Point defects in crystals that contain silicon and their gap between filled and empty levels and maximum atomic spin moment

This section reports the gap between filled and empty levels and maximum atomic spin moment of 7 point defects in crystals that contain silicon. The values were computed at the PBE level using Quantum ESPRESSO.

```
crystal,crystal structure,defect,gap between filled and empty levels (eV),max. spin moment of an atom (μB)
LuYSi2O7,C2,4.76% N,0.82,0.5
Mg2SiGeN4,Pc,"C-doped, cell of 32 atoms",0.62,0.4
SnSiO4,P2_1,"P-doped, cell of 24 atoms",1.29,0.4
Si3GeO8,P1,"Ga-doped, cell of 24 atoms",0.00,0.2
HfSi2SnO8,I-4m2,25% B,0.19,0.2
SiO2,P3_121,16.7% B,0.00,0.2
SiGe5N8,I-4,10% Ga,0.00,0.1
```

Where the maximum atomic spin moment is larger, the gap between filled and empty levels is mostly larger too. The tendency does not hold for LuYSi2O7 with 4.76% N and P-doped SnSiO4: LuYSi2O7 with 4.76% N has the larger maximum atomic spin moment, 0.5 μB against 0.4 μB, but a smaller gap between filled and empty levels, 0.82 eV against 1.29 eV.